# Tabulated bulk modulus, Young's modulus, Poisson's ratio and band gap for crystals that contain cerium

The table below lists the bulk modulus, Young's modulus, Poisson's ratio and band gap of 12 crystals that contain cerium. All values were calculated with PBEsol using the unnamed code.

| crystal | bulk modulus (GPa) | Young's modulus (GPa) | Poisson's ratio | band gap (eV) |
|---|---|---|---|---|
| Ce3TiO8 (C2/m) | 200.00 | 127 | 0.39 | 1.79 |
| Ce3SnO8 (C2/m) | 188.74 | 166 | 0.35 | 1.75 |
| RbCeSeO (Pmm2) | 28.59 | 28 | 0.34 | 0.00 |
| Ce3ZrO8 (P4/mmm) | 206.33 | 222 | 0.32 | 1.94 |
| Ce3ZrO8 (Pm-3m) | 206.05 | 223 | 0.32 | 1.97 |
| Ce3ZrO8 (C2/m) | 205.00 | 223 | 0.32 | 2.00 |
| Ce3HfO8 (C2/m) | 206.72 | 225 | 0.32 | 1.98 |
| CeZr3O8 (Pm-3m) | 237.27 | 263 | 0.32 | 2.16 |
| CeNiAs (P6_3/mmc) | 115.61 | 140 | 0.30 | 0.00 |
| LaCe2O3 (P-3m1) | 155.17 | 212 | 0.27 | 0.00 |
| Ce2GdO3 (P-3m1) | 160.82 | 229 | 0.26 | 0.00 |
| Ce2YO3 (P-3m1) | 163.07 | 234 | 0.26 | 0.00 |

In general, a larger band gap is accompanied by a higher bulk modulus, although the relation is not strict. An exception is provided by Ce3ZrO8 (C2/m) and Ce3ZrO8 (P4/mmm). The band gap is larger for Ce3ZrO8 (C2/m), at 2.00 eV compared with 1.94 eV, yet the bulk modulus of Ce3ZrO8 (C2/m) is lower, at 205.00 GPa compared with 206.33 GPa. The 4 crystals that contain zirconium have a mean band gap of 2.02 eV, while the mean for the remaining crystals is 0.69 eV. When one element is exchanged for its heavier homologue down the group, as in Ce3TiO8 1.79 eV, Ce3ZrO8 (C2/m) 2.00 eV, Ce3HfO8 1.98 eV, the band gap does not change in a single direction.